### Computed maximum zone-centre phonon frequency without LO shift, elastic constant C12 and elastic constant C11 for crystals of space group P6_3/mmc

We calculated the maximum zone-centre phonon frequency without LO shift, elastic constant C12 and elastic constant C11 of 6 crystals of space group P6_3/mmc with MACE-MPA-0+D3(BJ), using MACE 0.3.16, and collected the results in the table.

<table>
<tr><th>crystal</th><th>max. phonon at Γ, no LO shift (cm⁻¹)</th><th>C12 (GPa)</th><th>C11 (GPa)</th></tr>
<tr><td>ScAlO3</td><td>773</td><td>148.8</td><td>325.8</td></tr>
<tr><td>InS</td><td>303</td><td>30.3</td><td>84.4</td></tr>
<tr><td>InSe</td><td>222</td><td>26.2</td><td>66.5</td></tr>
<tr><td>InTe</td><td>197</td><td>20.2</td><td>49.7</td></tr>
<tr><td>KLiO2</td><td>797</td><td>150.1</td><td>44.7</td></tr>
<tr><td>Cs3AgO</td><td>289</td><td>6.7</td><td>23.0</td></tr>
</table>

In most cases a crystal with a higher elastic constant C12 than another also has a higher maximum zone-centre phonon frequency without LO shift. Not every pair follows this. For InSe and Cs3AgO the elastic constant C12 is 26.2 GPa and 6.7 GPa, and the maximum zone-centre phonon frequency without LO shift is 222 cm⁻¹ and 289 cm⁻¹, so InSe has the higher elastic constant C12 but the lower maximum zone-centre phonon frequency without LO shift. Mean maximum zone-centre phonon frequency without LO shift: 241 cm⁻¹ for the 3 crystals that contain indium, 620 cm⁻¹ for all others.